Density and volume per atom for a set of crystals of space group P2/m that contain oxygen

For 18 crystals of space group P2/m that contain oxygen I computed the density and volume per atom with PET-OMat-S in UPET, and the results are collected in the table below. Unlike the other columns, the mean atomic mass is simply worked out from the formula.

| crystal | mean atomic mass (u) | density (g/cm³) | volume per atom (Å³) |
|---|---|---|---|
| Mg5ZnO6 | 23.6 | 4.0 | 9.7 |
| Ti3SiO8 | 25.0 | 4.1 | 10.0 |
| BaSrP4O12 | 30.0 | 4.3 | 11.7 |
| TiV3O8 | 27.4 | 4.4 | 10.4 |
| Si3GeO8 | 23.7 | 4.7 | 8.5 |
| ZrSi2GeO8 | 29.0 | 5.0 | 9.7 |
| ReMoO6 | 47.3 | 5.2 | 15.2 |
| TiNb3O8 | 37.9 | 5.3 | 11.9 |
| ReWMoO9 | 50.8 | 5.5 | 15.3 |
| SiGe3O8 | 31.2 | 5.6 | 9.3 |
| TiV2WO8 | 38.5 | 5.8 | 11.1 |
| MnNiO2 | 36.4 | 5.8 | 10.5 |
| LiNi2AgO4 | 37.0 | 6.2 | 9.9 |
| TiTa2VO8 | 49.1 | 7.0 | 11.7 |
| ZnCd5O6 | 60.3 | 7.6 | 13.1 |
| Hf3SiO8 | 57.6 | 8.3 | 11.5 |
| TiTa3O8 | 59.9 | 8.5 | 11.7 |
| Hf3GeO8 | 61.3 | 8.5 | 12.0 |

As a rough rule in this table, the density is higher for crystals whose mean atomic mass is higher, although not every pair follows it. One pair that goes against the trend is ReMoO6 and MnNiO2. The mean atomic mass is 47.3 u for ReMoO6 and 36.4 u for MnNiO2, while the density is 5.2 g/cm³ and 5.8 g/cm³, so the density of ReMoO6 is lower despite its higher mean atomic mass. Compared with MnNiO2, the crystal ReMoO6 has heavier atoms, yet it is less dense. This comes down to volume: ReMoO6 has 15.2 Å³ per atom and MnNiO2 has 10.5 Å³, and because density is mean atomic mass divided by volume per atom, the larger volume more than makes up for the heavier atoms. The density increases monotonically through TiV3O8 4.4 g/cm³, TiNb3O8 5.3 g/cm³, TiTa3O8 8.5 g/cm³, which differ only by one element moving down its group.